The table lists the calculated minimum direct gap, ionisation energy and electron affinity of 17 films that contain oxygen. All values were obtained with PBE in SIESTA 5.4.2. The structures used here come from a prior relaxation with PBEsol.

| crystal | crystal structure | film | minimum direct gap (eV) | ionisation energy (eV) | electron affinity (eV) |
|---|---|---|---|---|---|
| WO3(100) | P4/ncc | 10.5 Å | 1.4 | 8.409 | 7.0 |
| GaPO4(100) | I-4 | 4.9 Å | 3.1 | 8.136 | 5.0 |
| MgTaNbO6(100) | P-42_1m | 9.5 Å | 2.8 | 7.711 | 4.9 |
| ZnBe3O4(110) | Amm2 | 3.9 Å | 3.6 | 6.756 | 3.1 |
| TiWO5(100) | Pmn2_1 | 3.8 Å | 2.6 | 6.563 | 4.0 |
| Li2NbBiO6(11-20) | R-3 | 5.2 Å | 1.2 | 6.553 | 5.4 |
| MgZn4O5(100) | I-4 | 7.2 Å | 1.5 | 5.758 | 4.4 |
| CsCNO(100) | Pnma | 11.7 Å | 4.7 | 5.664 | 0.9 |
| NaNbO3(11-20) | R3c | 5.5 Å | 3.3 | 5.530 | 2.2 |
| MgAlInO4(11-20) | R3m | 4.9 Å | 1.7 | 5.486 | 3.8 |
| Bi2SeO2(101) | I4/mmm | 7.4 Å | 1.8 | 4.657 | 2.9 |
| HfTiO4(001) | P2_1 | 5.1 Å | 2.9 | 4.562 | 1.7 |
| AlAuO2(11-20) | R-3m | 8.7 Å | 0.7 | 4.561 | 3.8 |
| Al3InO6(0001) | – | 9 Å, In at the surface | 2.2 | 4.420 | 2.3 |
| BaSrZn2S2O2(010) | Amm2 | 5.8 Å | 2.3 | 4.353 | 2.1 |
| BaLa2ZrO6(001) | P2_1/c | 12.0 Å | 3.0 | 3.914 | 0.9 |
| Y2O3(0001) | R-3c | 12.4 Å | 2.9 | 3.231 | 0.4 |

Of all entries, WO3(100) has the largest electron affinity (7.0 eV) and Y2O3(0001) the smallest electron affinity (0.4 eV). In most cases, a higher ionisation energy goes with a larger electron affinity. Compared with AlAuO2(11-20), CsCNO(100) has a higher ionisation energy (5.664 eV against 4.561 eV) but an electron affinity that is smaller (0.9 eV against 3.8 eV). This pair runs against the tendency. A further exception concerns ZnBe3O4(110) and MgZn4O5(100): ZnBe3O4(110) has the higher ionisation energy (6.756 eV against 5.758 eV), yet its electron affinity is smaller (3.1 eV against 4.4 eV). MgZn4O5(100) and CsCNO(100) have nearly the same ionisation energy (5.758 eV and 5.664 eV) but clearly different electron affinities (4.4 eV and 0.9 eV).